**Mean nearest-neighbour distance and surface energy of films with (001) faces that contain iodine**

Each of the 9 films with (001) faces that contain iodine in the table was calculated with PET-OMat-S in UPET, and the columns give the mean nearest-neighbour distance and surface energy that came out.

```
crystal,crystal structure,film,mean nearest-neighbour distance (Å),surface energy (J/m²)
CsI(001),rock salt,11.7 Å,3.90,0.06
InI(001),Cmcm,4.7 Å,3.21,0.08
TlI(001),rock salt,3.6 Å,3.56,0.09
Hg2As3I(001),C2/c,4.2 Å,2.60,0.16
KIO4(001),I4_1/a,13.0 Å,1.98,0.14
CsBaI3(001),Pnma,10.1 Å,3.54,0.12
SrLaI4(001),C2/c,6.2 Å,3.24,0.19
AuTeI(001),P2_1/c,7.1 Å,2.65,0.04
NaI(001),rock salt,12.8 Å,3.21,0.08
```

The surface energy does not follow the mean nearest-neighbour distance in any clear way across these crystals. SrLaI4(001) and NaI(001) have almost the same mean nearest-neighbour distance, 3.24 Å and 3.21 Å, but their surface energy differs clearly, 0.19 J/m² against 0.08 J/m².